### Change in volume per atom and maximum gap near the Fermi level of silicon-doped crystals

Here are 9 silicon-doped crystals. The change in volume per atom and maximum gap near the Fermi level in each row come from r2SCAN calculations run in GPAW.

| crystal | crystal structure | defect | change in volume (%) | max. gap near the Fermi level (eV) |
|---|---|---|---|---|
| AlF3 | R-3c | Si-doped, cell of 32 atoms | 1.63 | 6.3 |
| C | diamond | Si-doped, cell of 54 atoms | 3.11 | 4.0 |
| GaAlAs2 | R3m | Si-doped, cell of 28 atoms | 0.03 | 1.3 |
| Al3Ga4As7 | Cm | Si-doped, cell of 28 atoms | 0.13 | 1.3 |
| B3AsP2 | Pmm2 | Si-doped, cell of 24 atoms | 3.96 | 1.0 |
| CdP2 | I4_122 | Si-doped, cell of 24 atoms | 0.60 | 0.9 |
| B2PN | P-4m2 | Si-doped, cell of 32 atoms | 4.24 | 0.6 |
| AlIn3N4 | Pm | Si-doped, cell of 32 atoms | -0.11 | 0.6 |
| Al5InN6 | P3m1 | Si-doped, cell of 48 atoms | 3.78 | 0.5 |

The maximum gap near the Fermi level ranges from 0.5 eV for Si-doped Al5InN6 up to 6.3 eV for Si-doped AlF3. The maximum gap near the Fermi level and the change in volume per atom vary here without any clear connection. Averaged over the 3 crystals that contain nitrogen, the maximum gap near the Fermi level is 0.6 eV. Over the remaining ones it is 2.5 eV.